The table below lists the defect formation energy and outward shift of the neighbours of 17 point defects in crystals that contain antimony, as calculated with PET-OMAD-S in UPET 0.3.1.

| crystal | crystal structure | defect | defect formation energy (eV) | mean outward shift of neighbours (Å) |
|---|---|---|---|---|
| Al2InSb3 | Cm | In vacancy (site 1 of 2), cell of 23 atoms | 2.364 | -0.317 |
| Ga5SbAs4 | Cm | Ga-on-As antisite (site 2 of 4), cell of 30 atoms | 1.747 | -0.038 |
| Al5GaSb2As4 | Cm | Ga-on-Sb antisite (next to 3 Al and 1 Ga), cell of 24 atoms | 1.714 | -0.126 |
| AlGaSbP | R3m | Ga-on-P antisite, cell of 28 atoms | 1.666 | 0.021 |
| YPtSb | half-Heusler | Pt vacancy, cell of 23 atoms | 1.597 | -0.062 |
| Bi5SbTe9 | – | Te vacancy (site 5 of 9), sheet, cell of 29 atoms | 1.300 | -0.062 |
| Ga4B2SbP5 | P3m1 | P-on-B antisite (site 2 of 2), cell of 36 atoms | 0.545 | 0.052 |
| TlSbPBr | R3m | Tl-on-Sb antisite, cell of 28 atoms | 0.351 | 0.167 |
| Ga6SbAsP4 | C222 | As-on-P antisite (site 2 of 2), cell of 48 atoms | 0.129 | 0.072 |
| SnSb | rock salt | Sb-on-Sn antisite, cell of 32 atoms | 0.063 | 0.005 |
| GaIn2Sb3 | P3m1 | Ga-on-In antisite (site 2 of 2), +2% biaxial strain in the (0001) plane, cell of 24 atoms | 0.011 | -0.116 |
| Sr3Zn4Sb4 | Immm | Sb vacancy (6-fold site), cell of 32 atoms | -0.164 | -0.644 |
| Ga3Sb2As | I-4m2 | As-on-Sb antisite, cell of 30 atoms | -0.334 | -0.130 |
| MgAgSb | P4/nmm | Mg-on-Ag antisite, cell of 24 atoms | -0.445 | 0.034 |
| SrCd2Sb2 | P-3m1 | Sr-on-Cd antisite, cell of 30 atoms | -0.874 | 0.174 |
| Al6Sb2AsP3 | C2 | P-on-Sb antisite, cell of 36 atoms | -1.021 | -0.204 |
| AlBSb2 | R3m | Al-on-B antisite, cell of 28 atoms | -1.473 | 0.278 |

Knowing the outward shift of the neighbours of a crystal in this table gave little indication of its defect formation energy. Of the crystals in the table, the Al-on-B antisite in AlBSb2 had the largest outward shift of the neighbours, at 0.278 Å, and the Sb vacancy in Sr3Zn4Sb4 the smallest, at -0.644 Å.

Each defect was neutral, and its energy was defined for atoms exchanged with the pure elements.